Crystals that contain carbon: volume per atom and density of states at the Fermi level

Please find below the volume per atom and density of states at the Fermi level of 7 crystals that contain carbon, which I calculated with rev-vdW-DF2 in VASP 6.6.1.

```
crystal    structure  volume per atom (Å³)  DOS at the Fermi level (states/eV per atom)
SnPbCS          P3m1                 23.77                                         0.07
SiGeSn3C3       P3m1                 17.24                                         0.20
VPbCO           P3m1                 15.84                                         0.21
Zr3NbC4        Pm-3m                 12.44                                         0.22
Hf3NbC4        Pm-3m                 12.06                                         0.21
Ta3NbC4        Pm-3m                 11.15                                         0.35
NbV3C4         Pm-3m                  9.56                                         0.57
```

The density of states at the Fermi level and the volume per atom tend to move in opposite directions: crystals with a higher density of states at the Fermi level mostly show a smaller volume per atom. This does not hold for Zr3NbC4 and Hf3NbC4. The density of states at the Fermi level of Zr3NbC4 is higher, at 0.22 states/eV per atom against 0.21 states/eV per atom, but its volume per atom is larger, at 12.44 Å³ against 12.06 Å³. The highest density of states at the Fermi level belongs to NbV3C4 (0.57 states/eV per atom), and the lowest density of states at the Fermi level to SnPbCS (0.07 states/eV per atom). Averaged over the 4 crystals that contain niobium, the density of states at the Fermi level is 0.34 states/eV per atom. For the remaining crystals it is 0.16 states/eV per atom.